This table reports calculated density, effective electron mass, mean nearest-neighbour distance and effective hole mass for 9 crystals that contain aluminium. The calculations used LDA in Quantum ESPRESSO.

| crystal | density (g/cm³) | electron mass (mₑ) | mean nearest-neighbour distance (Å) | hole mass (mₑ) |
|---|---|---|---|---|
| InAlSb2 (P-4m2) | 5.2 | 0.041 | 2.6858 | 0.1 |
| AlIn3B2N6 (P31m) | 6.1 | 0.185 | 1.7452 | 0.4 |
| AlB2N3 (Cmc2_1) | 3.6 | 0.456 | 1.6189 | 0.7 |
| AlGaHgS4 (I-4) | 4.7 | 0.203 | 2.2923 | 0.4 |
| BaAlGeH (P3m1) | 4.9 | 0.249 | 2.1308 | 0.6 |
| Al5As3P2 (R3m) | 3.3 | 0.315 | 2.3864 | 0.3 |
| AlAgTe2 (I-42d) | 5.6 | 0.099 | 2.6401 | 0.2 |
| Al2CS (P3m1) | 2.7 | 0.371 | 2.0184 | 0.6 |
| Al2GaN3 (I-4m2) | 4.4 | 0.381 | 1.8899 | 0.6 |

The mean nearest-neighbour distance ranges from 1.6189 Å for AlB2N3 to 2.6858 Å for InAlSb2. A larger effective hole mass generally goes with a smaller mean nearest-neighbour distance in this set. BaAlGeH and AlIn3B2N6 depart from this tendency. BaAlGeH has the larger effective hole mass (0.6 mₑ against 0.4 mₑ), yet its mean nearest-neighbour distance (2.1308 Å) is larger than that of AlIn3B2N6 (1.7452 Å).